Results for crystals that contain calcium: band gaps

Calculations with mBJ in VASP 6.6.1 provided the band gaps of the 7 crystals that contain calcium collected in the following table. The calculations rest on crystal structures obtained beforehand by relaxation with HSE06. Of the quantities listed, the mean atomic mass alone is taken from the formula and not from the calculations.

| crystal | mean atomic mass (u) | band gap (eV) |
|---|---|---|
| CaSi2O5 (C2/c) | 22 | 6.944 |
| CaF2 (fluorite) | 26 | 10.226 |
| Ca2NiN2 (I4/mmm) | 33 | 1.688 |
| Ca6SeS5 (P-62m) | 40 | 3.472 |
| SrCaSn2O6 (P4/mmm) | 46 | 3.127 |
| CaSn2PbO6 (P4/mmm) | 58 | 3.138 |
| CaPb2O5 (C2/c) | 67 | 1.558 |

In general, the band gap tends to be smaller where the mean atomic mass is higher. CaSn2PbO6 and Ca2NiN2 do not follow the tendency. The mean atomic mass is 58 u for CaSn2PbO6 and 33 u for Ca2NiN2, so higher for CaSn2PbO6, while the band gap of CaSn2PbO6 (3.138 eV) is larger than that of Ca2NiN2 (1.688 eV). The values of the band gap span the interval between 1.558 eV, found for CaPb2O5, and 10.226 eV, found for CaF2.